### Point defects in crystals that contain silver: calculated distance to the site's neighbours and change in volume per atom

Listed below are 9 point defects in crystals that contain silver together with their distance to the site's neighbours and change in volume per atom, as calculated with MACE-MPA-0+D3(BJ) using MACE 0.3.16.

| crystal | crystal structure | defect | mean distance to neighbours (Å) | change in volume (%) |
|---|---|---|---|---|
| InAgO2 | R-3m | Zn-doped, cell of 28 atoms | 2.138 | -2.24 |
| AgCl | rock salt | 12.5% S | 2.568 | -1.39 |
| KLi2AgF4 | I-4 | Mg-doped, cell of 32 atoms | 1.983 | -0.77 |
| ZnAg2SiO4 | Pc | Cu-doped, cell of 32 atoms | 2.014 | -0.63 |
| In3AgP2Se2 | P-4m2 | Cd-doped, cell of 32 atoms | 2.567 | -0.38 |
| LiCuAg6O4 | I222 | N-doped, cell of 24 atoms | 2.050 | -0.29 |
| GaAgO2 | R-3m | Au-doped, cell of 28 atoms | 2.080 | 0.13 |
| VAg3Se3S | R3m | P-doped, cell of 32 atoms | 2.348 | 0.20 |
| Li4AgF5 | R-3m | Pb-doped, cell of 40 atoms | 2.554 | 2.08 |

The change in volume per atom and the distance to the site's neighbours show no clear relation in this table. A mean distance to the site's neighbours of 2.071 Å is found for the 4 crystals that contain oxygen, compared with 2.404 Å for the rest. Among these crystals, AgCl with 12.5% S has the largest distance to the site's neighbours, at 2.568 Å, and Mg-doped KLi2AgF4 the smallest, at 1.983 Å.